## Crystals that contain oxygen: band gap and effective hole mass

The table lists band gap and effective hole mass for 16 crystals that contain oxygen. All values were calculated with PBEsol in SIESTA. Before these calculations, the crystal structures had been relaxed with another method, PBE. Keep in mind that PBEsol band gaps usually come out smaller than measured band gaps.

```
crystal      structure  band gap (eV)  hole mass (mₑ)
SiGeO4          C222_1           4.12            2.60
Zr6HfGeO16          C2           3.97            2.13
KYO2              R-3m           3.95            1.03
LaAlO3            R-3c           3.94            1.58
LuScTa2O8           P2           3.92            2.30
Li2TaNbO6           C2           3.74            1.55
TaAlSi2O8        I-4m2           3.59            1.92
Zr3TiO8          I-42m           3.35            1.62
SrLiLaZr3O9       P3m1           3.22            1.56
Si3SnO8           Pmm2           2.86            1.40
Sc3Zn2GaO8        R-3m           2.83            1.43
YGa2BiO6            R3           2.72            1.88
TaNbH2O6            R3           2.31            1.03
ZrSnPb2O6         Pmm2           1.94            0.68
RbLuSO             R3m           1.89            0.54
HfTiPb2O6         P4mm           1.70            0.54
```

Compare Zr6HfGeO16 with KYO2. Their band gap values, 3.97 eV and 3.95 eV, nearly match. Their effective hole mass values, 2.13 mₑ and 1.03 mₑ, clearly do not. As a rule, a larger band gap goes with a larger effective hole mass. Some crystals may not follow it. Not every crystal fits. KYO2 has a larger band gap than YGa2BiO6 (3.95 eV against 2.72 eV), but a smaller effective hole mass (1.03 mₑ against 1.88 mₑ). Of the crystals listed, 3 contain silicon. On average their effective hole mass is 1.97 mₑ, against 1.37 mₑ for the rest.